The table below gives the net spin moment per atom and volume per atom of 10 crystals that contain selenium. All values come from PBE calculations carried out in Quantum ESPRESSO 7.5.

```
crystal	net moment per atom (μB)	volume per atom (Å³)
MnCdSe2 (R-3m)	0.00	21.785
MgMnSeO (Cm)	0.00	15.392
VPbSe3 (P6_3/mmc)	0.12	23.418
VPbSeO2 (P4/mmm)	0.22	16.142
FeHSe2 (Pnnm)	0.23	14.305
MnGe3Se2S2 (Imm2)	0.62	20.781
YMnSe3 (P6_3/mmc)	0.80	25.793
MnSeO4 (Cmcm)	0.83	13.771
ZnCr2Se4 (spinel)	0.86	21.204
Mn2TeSe (P3m1)	2.49	29.139
```

We find no clear connection between the net spin moment per atom and the volume per atom of these crystals.